**Calculated values of band gap and volume per atom for crystals that contain oxygen**

The following table gives the band gap and volume per atom for 12 crystals that contain oxygen. These values come from HISS calculations carried out in the unnamed code. The mean atomic mass follows from the formula alone and does not depend on the calculations.

| crystal | structure | band gap (eV) | volume per atom (Å³) | mean atomic mass (u) |
|---|---|---|---|---|
| BaO | P6_3/mmc | 4.1 | 24.525 | 76.66 |
| LaSnO | P4/nmm | 0.0 | 23.218 | 91.21 |
| LiLaO2 | P6_3/mmc | 5.2 | 17.680 | 44.46 |
| Gd2O3 | P-3m1 | 6.1 | 14.136 | 72.50 |
| Nb2O5 | C2/m | 4.6 | 13.707 | 37.97 |
| Ta2O5 | Cmmm | 4.5 | 13.589 | 63.13 |
| WO3 | P4/ncc | 2.7 | 13.509 | 57.96 |
| SrRu2O6 | P-31m | 0.0 | 13.313 | 42.86 |
| AlGaAu2O4 | R-3m | 2.1 | 11.434 | 69.33 |
| IrRuO4 | I4_1md | 0.0 | 10.223 | 59.55 |
| TiZnO3 | R3c | 5.4 | 10.065 | 32.25 |
| ZnGeO3 | R3c | 5.1 | 9.273 | 37.20 |

The largest volume per atom in the set belongs to BaO, at 24.525 Å³, while ZnGeO3 has the smallest volume per atom, at 9.273 Å³. A larger volume per atom is, in most cases, accompanied by a higher mean atomic mass. LiLaO2 departs from this trend. Its volume per atom is larger than that of AlGaAu2O4 (17.680 Å³ against 11.434 Å³), yet its mean atomic mass is lower (44.46 u against 69.33 u). IrRuO4 and TiZnO3 have nearly the same volume per atom (10.223 Å³ and 10.065 Å³) but clearly different values of the mean atomic mass (59.55 u and 32.25 u).